## A table of mean nearest-neighbour distance, lattice parameter c and band gap for crystals of space group P4/nmm that contain sulfur

What the table holds is the mean nearest-neighbour distance, lattice parameter c and band gap of 7 crystals of space group P4/nmm that contain sulfur, and every value comes from a PBEsol calculation run in CP2K.

```
crystal	mean nearest-neighbour distance (Å)	c (Å)	band gap (eV)
WS3	2.215	5.87	0.0
LaCuSO	2.373	8.39	1.7
ZrSiS	2.593	8.01	0.0
HfGeS	2.640	7.89	0.0
LaSF	2.684	6.93	1.2
KLiS	2.726	6.91	3.1
RbLiS	2.788	7.23	2.8
```

On the whole, mean nearest-neighbour distance and band gap go up together, in the sense that crystals whose mean nearest-neighbour distance is larger mostly have a larger band gap. Not every pair fits. With 2.640 Å, HfGeS has a larger mean nearest-neighbour distance than LaCuSO (2.373 Å), and still its band gap of 0.0 eV is smaller than that of LaCuSO, 1.7 eV.

Band gaps from PBEsol usually come out smaller than measured ones.